Calculated work function, density of states near the Fermi level and surface energy for films that contain silicon

This table lists the work function, density of states near the Fermi level and surface energy of 9 films that contain silicon, as calculated with PBE in GPAW.

| crystal | crystal structure | film | work function (eV) | DOS within 0.2 eV of the Fermi level (states/eV per atom) | surface energy (J/m²) |
|---|---|---|---|---|---|
| BaSi(001) | Cmcm | 8.3 Å | 2.54 | 0.9 | 0.542 |
| TiNbSiGe(010) | Cm | 3.6 Å | 3.94 | 0.9 | 1.637 |
| TiWSi2(010) | P-6m2 | 8.9 Å | 3.84 | 0.8 | 2.081 |
| CoCuSi2(100) | Pmn2_1 | 3.4 Å | 4.64 | 0.5 | 1.542 |
| W2MoSi6(100) | Fmmm | 9.1 Å | 4.32 | 0.5 | 2.223 |
| WMoSi4(010) | Cmmm | 11.8 Å | 4.46 | 0.4 | 2.396 |
| NiSi(001) | Pnma | 11.3 Å | 4.47 | 0.4 | 1.900 |
| NiRuSi4(101) | P4/mmm | 12.8 Å | 4.97 | 0.4 | 0.966 |
| NiSi2(111) | fluorite | 9.4 Å | 4.51 | 0.3 | 0.993 |

For this set of crystals, surface energy and work function vary without any clear connection. Surface energy averages 2.233 J/m² among the 3 crystals that contain tungsten and 1.263 J/m² among the others.